### Point defects in crystals that contain germanium compared by maximum shift of a host atom and defect formation energy

Here are 10 point defects in crystals that contain germanium, each with its maximum shift of a host atom and defect formation energy. None of these numbers is measured. They come from PET-OMAD-S calculations that I ran in UPET.

\begin{tabular}{lrrrr}
\hline
crystal & crystal structure & defect & max. shift of a host atom (Å) & defect formation energy (eV) \\
\hline
GeO2 & P4\_12\_12 & O interstitial, cell of 25 atoms & 0.9 & 4.15 \\
Ge3Sn & P-4m2 & Sn interstitial, cell of 33 atoms & 1.7 & 2.45 \\
In2GeTe4 & – & In vacancy, sheet, cell of 27 atoms & 0.6 & 2.24 \\
SiGe7 & R3 & Ge vacancy (site 2 of 3), cell of 31 atoms & 1.0 & 1.22 \\
PtGe2 & Pnnm & Pt interstitial, cell of 25 atoms & 0.6 & 0.85 \\
GeTe & R3m & Ge-on-Te antisite, −1.5\% biaxial strain in the (0001) plane, cell of 32 atoms & 0.2 & 0.85 \\
Si2Ge2SnC & P3m1 & H interstitial, −2\% biaxial strain in the (0001) plane, cell of 55 atoms & 0.6 & 0.71 \\
Si11Ge5 & Pm & Si-on-Ge antisite (site 2 of 5), cell of 32 atoms & 0.0 & -0.05 \\
Ge3TeSeS & P3m1 & S-on-Te antisite, cell of 24 atoms & 0.2 & -0.39 \\
Si4Ge2SnC3 & P3m1 & Si-on-C antisite (next to 3 Si and 1 Sn), cell of 30 atoms & 0.3 & -0.94 \\
\hline
\end{tabular}

- If I sort the table by maximum shift of a host atom, the Sn interstitial in Ge3Sn comes out on top at 1.7 Å and the Si-on-Ge antisite in Si11Ge5 at the bottom at 0.0 Å.
- The maximum shift of a host atom and the defect formation energy largely move in step: the larger the one, the higher the other, as a rule.
- The Si-on-C antisite in Si4Ge2SnC3 and the Si-on-Ge antisite in Si11Ge5 break the pattern. With 0.3 Å, the Si-on-C antisite in Si4Ge2SnC3 has the larger maximum shift of a host atom (against 0.0 Å for the Si-on-Ge antisite in Si11Ge5), while its defect formation energy of -0.94 eV is lower than the -0.05 eV of the Si-on-Ge antisite in Si11Ge5.

Each defect is neutral, and its energy is given for atoms exchanged with the pure elements.